Using UPET and PET-OMAD-S, the lattice parameter b and lattice parameter c were calculated for 6 crystals of space group P-1 that contain tin. The results are tabulated below.

| crystal | b (Å) | c (Å) |
|---|---|---|
| WSnTe2Se2 | 7.689 | 7.9271 |
| Tl2SnSe3 | 7.217 | 7.9554 |
| Pd2PtSnTe4 | 7.100 | 8.3437 |
| Si4GeSn | 6.906 | 6.9142 |
| SiGeSn2Se8 | 6.464 | 7.1217 |
| Na4SnO4 | 5.894 | 8.8739 |

No clear relation between the lattice parameter c and the lattice parameter b is apparent in this table. Of all entries, Na4SnO4 shows the largest lattice parameter c (8.8739 Å). At the other end stands Si4GeSn, with 6.9142 Å.